## Computed mean nearest-neighbour distance and density for a set of crystals of two elements

Listed below are the mean nearest-neighbour distance and density of 15 crystals of two elements, as obtained from calculations at the PET-OMAD-S level with UPET. The mean atomic mass requires no calculation of the kind reported here, since it is fixed by the chemical formula.

\begin{tabular}{lrrr}
\hline
crystal & mean atomic mass (u) & mean nearest-neighbour distance (Å) & density (g/cm³) \\
\hline
ZrTi (WC type) & 69.5 & 2.992 & 5.885 \\
MgTe2 (Pa-3) & 93.2 & 2.826 & 5.419 \\
Ta3Au (Fm-3m) & 185.0 & 2.822 & 17.754 \\
TlS (I4/mcm) & 118.2 & 2.752 & 7.795 \\
CdS (rock salt) & 72.2 & 2.702 & 6.081 \\
Ag3As (P6\_3cm) & 99.6 & 2.680 & 9.345 \\
Sc2Fe (I4/mcm) & 48.6 & 2.671 & 4.526 \\
VPt (P4/mmm) & 123.0 & 2.668 & 14.854 \\
ZnSe (NiAs type) & 72.2 & 2.646 & 6.475 \\
Sn3P4 (P6\_3/m) & 68.6 & 2.522 & 3.988 \\
AlAs (R-3m) & 51.0 & 2.475 & 3.555 \\
SiGe3 (P3m1) & 61.5 & 2.416 & 4.651 \\
Ge3N4 (P31c) & 39.1 & 1.834 & 5.222 \\
SiO2 (I4\_1/amd) & 20.0 & 1.764 & 3.856 \\
B2O3 (P3\_121) & 13.9 & 1.371 & 2.538 \\
\hline
\end{tabular}

The largest mean nearest-neighbour distance in the table belongs to ZrTi, with 2.992 Å. At the other end of the range lies B2O3, with 1.371 Å. In the majority of cases, the crystals of larger mean nearest-neighbour distance are also those of higher mean atomic mass. ZrTi and VPt go against this tendency. ZrTi has the larger mean nearest-neighbour distance of the two (2.992 Å against 2.668 Å). Yet its mean atomic mass is lower: 69.5 u against 123.0 u. A further exception concerns Sc2Fe and Sn3P4: Sc2Fe has the larger mean nearest-neighbour distance (2.671 Å against 2.522 Å), yet its mean atomic mass is lower than that of Sn3P4 (48.6 u against 68.6 u). For Sc2Fe the mean nearest-neighbour distance is 2.671 Å, for VPt it is 2.668 Å, practically the same. Their mean atomic mass, however, is 48.6 u and 123.0 u respectively.